Let me start with what is in the table: 10 germanium-doped crystals that contain oxygen and their substitution energy, gap between filled and empty levels and change in volume per atom, each value from an unnamed-code calculation with r2SCAN+D3(BJ)-ATM.

| crystal | crystal structure | defect | substitution energy (eV) | gap between filled and empty levels (eV) | change in volume (%) |
|---|---|---|---|---|---|
| SrBi2O6 | P-31m | Ge-doped, cell of 27 atoms | −0.759 | 0.0 | −3.359 |
| Ca3SnO | Pm-3m | Ge-doped, cell of 40 atoms | 0.394 | 0.1 | −0.852 |
| CdSnO3 | Pnma | Ge-doped, cell of 40 atoms | 0.598 | 1.6 | −1.866 |
| Al4Bi2O9 | Pbam | Ge-doped, cell of 30 atoms | 0.607 | 1.2 | −1.131 |
| Ba2In2O5 | Ima2 | Ge-doped, cell of 36 atoms | 0.993 | 0.0 | −2.619 |
| SrSiO3 | cubic perovskite | Ge-doped, cell of 40 atoms | 2.868 | 3.2 | 1.503 |
| In2Si2O7 | Fd-3m | Ge-doped, cell of 44 atoms | 3.113 | 2.6 | 1.248 |
| Nb2O5 | C2/c | Ge-doped, cell of 28 atoms | 6.468 | 0.8 | −1.820 |
| Y2O3 | C2/m | Ge-doped, cell of 45 atoms | 10.175 | 0.7 | 3.112 |
| CaO | rock salt | Ge-doped, cell of 54 atoms | 10.859 | 0.0 | 3.460 |

Here the gap between filled and empty levels doesn't say much about the change in volume per atom, and the two don't line up in any clear way. We take neutral defects, and the energies refer to atoms exchanged with the pure elements.